Below are 12 crystals of three elements with their Poisson's ratio, volume per atom, bulk modulus and Young's modulus. I computed every value in UPET at the PET-OMat-S level.

\begin{tabular}{lrrrr}
\hline
crystal & Poisson's ratio & volume per atom (Å³) & bulk modulus (GPa) & Young's modulus (GPa) \\
\hline
InAu6Bi5 (R32) & 0.4252 & 25.86 & 68.5 & 31 \\
Cs5AgSe3 (P-62m) & 0.4136 & 48.10 & 10.9 & 6 \\
Nb2AgRu3 (R-3m) & 0.3374 & 16.14 & 214.2 & 209 \\
TiMnO4 (Cmmm) & 0.3259 & 10.21 & 200.3 & 209 \\
AgIrW2 (Pmm2) & 0.3240 & 15.70 & 257.9 & 272 \\
Ni3IrSi4 (Pm) & 0.3155 & 12.84 & 175.7 & 195 \\
YCdGe (P6\_3/mmc) & 0.3062 & 22.49 & 64.6 & 75 \\
Zn5HgTe6 (Pm) & 0.3009 & 30.69 & 40.7 & 49 \\
Hf5NbN6 (C2/m) & 0.2899 & 11.58 & 260.1 & 328 \\
Mn2CoNi5 (Pmmm) & 0.2796 & 11.23 & 169.0 & 223 \\
MoSiN2 (P3m1) & 0.2788 & 10.56 & 237.6 & 315 \\
TiNb3N4 (Imm2) & 0.2250 & 10.81 & 299.8 & 495 \\
\hline
\end{tabular}

The Young's modulus and the Poisson's ratio tend to run against each other: where the Young's modulus is higher, the Poisson's ratio is mostly lower. Nb2AgRu3 has a higher Young's modulus than Zn5HgTe6 (209 GPa against 49 GPa), yet its Poisson's ratio is higher (0.3374 against 0.3009). I see the same kind of exception for TiMnO4 and YCdGe. With 209 GPa, TiMnO4 has a higher Young's modulus than YCdGe with 75 GPa, but its Poisson's ratio of 0.3259 is higher than the 0.3062 of YCdGe. The Poisson's ratio is highest for InAu6Bi5, at 0.4252, and lowest for TiNb3N4, at 0.2250. Of the crystals in the table, 3 contain nitrogen. Their mean Poisson's ratio is 0.2646, while the others average 0.3365.